### Table: volume per atom and maximum zone-centre phonon frequency without LO shift of crystals that contain nickel

This table holds the calculated volume per atom and maximum zone-centre phonon frequency without LO shift of 14 crystals that contain nickel. The calculations were done in the unnamed plane-wave code at the PBEsol level. The mean atomic mass in the table is not a calculated result. It follows directly from the formula.

| crystal | structure | volume per atom (Å³) | max. phonon at Γ, no LO shift (cm⁻¹) | mean atomic mass (u) |
|---|---|---|---|---|
| CoNiO2 | R-3m | 9.3 | 724 | 37.4 |
| Al4CoNi2Ir | Pmmm | 12.1 | 438 | 59.6 |
| NiPdSi2 | Pmn2_1 | 13.2 | 435 | 55.3 |
| Al2Ni5Cu | I4/mmm | 11.0 | 353 | 51.4 |
| AlNi | P4/mmm | 11.7 | 304 | 42.8 |
| NiAs | NiAs type | 13.9 | 300 | 66.8 |
| Ni5Sn | R32 | 11.8 | 284 | 68.7 |
| ZnIn2Ni | P-3m1 | 18.8 | 269 | 88.4 |
| NiCu4Sn | C2 | 12.7 | 255 | 71.9 |
| InNi | P6/mmm | 16.8 | 249 | 86.8 |
| MnNiSb | half-Heusler | 16.4 | 243 | 78.5 |
| Zn2NiPt | Pmmm | 12.8 | 234 | 96.1 |
| InNi4Sn2Sb | I4/mmm | 17.3 | 206 | 88.6 |
| NiAg2Sn | Pm | 16.3 | 201 | 98.3 |

In most cases, the crystal with the higher mean atomic mass also has the larger volume per atom. An exception: Zn2NiPt has a mean atomic mass of 96.1 u and MnNiSb one of 78.5 u, so the mean atomic mass of Zn2NiPt is higher. Even so, the volume per atom of Zn2NiPt (12.8 Å³) is smaller than that of MnNiSb (16.4 Å³). A further case that runs against the tendency: Ni5Sn has a higher mean atomic mass than NiPdSi2 (68.7 u and 55.3 u), and still its volume per atom is smaller, at 11.8 Å³ compared with 13.2 Å³ for NiPdSi2. The mean volume per atom is 17.6 Å³ for the 3 crystals that contain indium and 12.8 Å³ for all others. The volume per atom is largest for ZnIn2Ni (18.8 Å³) and smallest for CoNiO2 (9.3 Å³).